The table below gives the mean nearest-neighbour distance and density of 11 crystals that contain silicon, which I calculated with PBEsol in VASP. The mean atomic mass needs no calculation. I derived it from the formula of each crystal.

```
crystal       structure  mean atomic mass (u)  mean nearest-neighbour distance (Å)  density (g/cm³)
SrSiAs               R3                    64                               2.6795             4.18
Si4GeSn3             P2                    68                               2.4796             4.44
Si3GeO8            Pmmm                    24                               1.7867             4.78
Co3NiRuSi10        Imm2                    41                               2.3054             5.25
Si3Bi             Im-3m                    73                               2.7321             5.97
Mo3Si3C5             Cm                    39                               1.9148             6.41
ZrCo6SiGe5         P6mm                    64                               2.4144             8.48
Cu2Au3Pd2Si3       P2/m                   102                               2.4605            11.11
HfTaSi             Fmmm                   129                               2.6428            12.77
LaIr3Si2         P6/mmm                   129                               2.5759            12.89
Ta3Pt3SiGe2         P-6                   145                               2.4848            15.46
```

I find the largest value of density for Ta3Pt3SiGe2, 15.46 g/cm³, and the smallest for SrSiAs, 4.18 g/cm³. As a rule, a higher density goes with a higher mean atomic mass in this table, with some exceptions.

Mo3Si3C5 and Si4GeSn3 go against this: Mo3Si3C5 has the higher density of the two (6.41 g/cm³ against 4.44 g/cm³), yet its mean atomic mass is lower (39 u against 68 u). Si4GeSn3 is less dense than Mo3Si3C5 even though its atoms are heavier. The reason is that they take up more room, with a volume per atom of 25.287 Å³ against 10.177 Å³, and density is the mean atomic mass divided by the volume per atom.